**Calculated values: distance to the site's neighbours and change in volume per atom of point defects in crystals that contain carbon**

The table below lists distance to the site's neighbours and change in volume per atom for 17 point defects in crystals that contain carbon, calculated with PBEsol in the unnamed plane-wave code.

```
crystal,crystal structure,defect,mean distance to neighbours (Å),change in volume (%)
Nb2GaC,P6_3/mmc,"Cd-doped, cell of 32 atoms",3.0045,1.2
Zr4CN3,C2/m,16.7% S,2.4594,5.6
HfC,rock salt,"S-doped, cell of 54 atoms",2.4465,1.4
Sc4C3,I-43d,"Y-doped, cell of 56 atoms",2.3661,1.0
Hf2TiNbC4,C2/m,"N-doped, cell of 32 atoms",2.2528,-0.3
Ti2AlC,P6_3/mmc,"S-doped, cell of 32 atoms",2.2494,2.0
Zr3HfCN3,Amm2,"Ti-doped, cell of 32 atoms",2.2352,-0.9
TaNbC2,C2/m,12.5% Mo,2.2252,-0.4
Ta2Nb2C3,R3m,"Zr-doped, cell of 28 atoms",2.2191,1.0
TiTaC,Imma,6.25% Sc,2.2161,0.7
TaC,rock salt,"Ti-doped, cell of 54 atoms",2.2035,-0.3
WMoSi2C4,P3m1,"Ga-doped, cell of 32 atoms",2.0098,1.0
SiC,zinc blende,"W-doped, cell of 54 atoms",1.9968,1.1
Si3C5,P-43m,"Ge-doped, cell of 64 atoms",1.9214,2.5
CdCN2,R-3m,"Al-doped, cell of 64 atoms",1.7227,1.4
C,diamond,1.85% N,1.5890,0.3
B4C,R-3m,"N-doped, cell of 60 atoms",1.3026,0.1
```

Sorted by distance to the site's neighbours, the change in volume per atom values are scattered without a clear pattern.